I ran revPBE calculations in SIESTA 5.4.2 for 10 crystals that contain yttrium, and the table below gives the band gap and effective hole mass that came out of them.

| crystal | band gap (eV) | hole mass (mₑ) |
|---|---|---|
| YZn2InSi2N6 (P1) | 1.79 | 1.432 |
| YScN2 (P3m1) | 1.52 | 0.489 |
| LuYTa2O8 (P2) | 4.10 | 2.829 |
| YIn2N3 (P-3m1) | 0.59 | 0.669 |
| La2YAlO6 (Amm2) | 2.82 | 1.181 |
| YAlN2 (P3m1) | 1.73 | 2.020 |
| YScInN3 (I4mm) | 0.71 | 0.363 |
| YHSe (P-6m2) | 1.67 | 0.228 |
| YScAlN3 (I4mm) | 0.49 | 0.401 |
| YGaN2 (R-3m) | 1.53 | 0.666 |

The band gap follows the effective hole mass fairly well, in the sense that crystals whose effective hole mass is larger mostly have a larger band gap too. An example that does not follow the pattern is YIn2N3, whose effective hole mass of 0.669 mₑ exceeds the 0.228 mₑ of YHSe, while the band gap of YIn2N3 (0.59 eV) is smaller than that of YHSe (1.67 eV). The band gap ranges from 0.49 eV for YScAlN3 up to 4.10 eV for LuYTa2O8. Keep in mind that revPBE usually gives band gaps smaller than those measured.